Computed volume per atom, density and density of states near the Fermi level, crystals of space group Pmmm

The table below gives calculated volume per atom, density and density of states near the Fermi level for 10 crystals of space group Pmmm, obtained with PBEsol as implemented in VASP. The column giving mean atomic mass is obtained from each formula and is not an outcome of the calculations.

```
crystal     volume per atom (Å³)  density (g/cm³)  DOS within 0.2 eV of the Fermi level (states/eV per atom)  mean atomic mass (u)
YVB4                        9.66              5.2                                                       0.24                  30.5
GaCdB4                     10.20              6.1                                                       0.24                  37.6
Zr2TiNbSi4                 16.13              5.6                                                       0.50                  54.4
SrZrRuPbO6                 12.99              7.5                                                       0.45                  58.3
Co3Ag                      12.06              9.8                                                       1.12                  71.2
Mn4Fe3Pt                   10.80             11.2                                                       1.36                  72.8
ZrTa3Si4                   15.98              9.7                                                       0.39                  93.3
Hf2SiGe                    17.65             10.8                                                       0.45                 114.4
Ag3Hg3P2                   25.62              8.0                                                       0.38                 123.4
Ta2AlAg                    16.65             12.4                                                       0.63                 124.2
```

The values of volume per atom span from 9.66 Å³ (YVB4) up to 25.62 Å³ (Ag3Hg3P2). There is a broad tendency for a higher mean atomic mass to go with a larger volume per atom.

Mn4Fe3Pt and Zr2TiNbSi4 go against this tendency. The mean atomic mass of Mn4Fe3Pt is higher (72.8 u compared with 54.4 u), but its volume per atom, at 10.80 Å³, is smaller than the 16.13 Å³ of Zr2TiNbSi4. For Ag3Hg3P2 and Ta2AlAg, the mean atomic mass is much the same, 123.4 u as against 124.2 u. The volume per atom is not: 25.62 Å³ for Ag3Hg3P2 and 16.65 Å³ for Ta2AlAg. The mean volume per atom is 18.11 Å³ for the 3 crystals that contain silver and 13.34 Å³ for those that do not.